**Computed defect formation energy and maximum gap near the Fermi level for a set of point defects in crystals that contain lead**

Listed below are 9 point defects in crystals that contain lead with their defect formation energy and maximum gap near the Fermi level. All values were computed with PBEsol using VASP 6.6.1.

```
crystal      crystal structure                                               defect  defect formation energy (eV)  max. gap near the Fermi level (eV)
Pb5TeS4                   I4/m  Pb vacancy (next to 4 S and 2 Te), cell of 29 atoms                          1.80                               0.545
ZrTi2Pb3O9                  Cm    Zr-on-Ti antisite (5-fold site), cell of 30 atoms                         −0.59                               2.130
PbTiO3                    P4mm                    Ti interstitial, cell of 31 atoms                          1.39                               1.567
HfTiPb2O6                 P4mm                         Ti vacancy, cell of 39 atoms                         12.49                               2.162
CdPb3Te2Se2               R-3m                  Pb-on-Cd antisite, cell of 32 atoms                         −0.06                               0.225
Sr2PbO4                   Pbam                  Pb-on-Sr antisite, cell of 28 atoms                          3.87                               1.088
Sc2SnPbO6                   R3                     H interstitial, cell of 31 atoms                          0.92                               1.292
TiSnPb2O6                 Amm2            O vacancy (site 5 of 5), cell of 29 atoms                          2.78                               1.975
TaAlPb2O6                 Pmm2            O vacancy (site 2 of 5), cell of 39 atoms                          5.09                               1.190
```

The maximum gap near the Fermi level is largest for the Ti vacancy in HfTiPb2O6 and smallest for the Pb-on-Cd antisite in CdPb3Te2Se2, at 2.162 eV and 0.225 eV respectively. The maximum gap near the Fermi level does not follow the defect formation energy in any consistent way here. Averaged over the 4 crystals that contain titanium, the maximum gap near the Fermi level is 1.958 eV. The average over the others is 0.868 eV.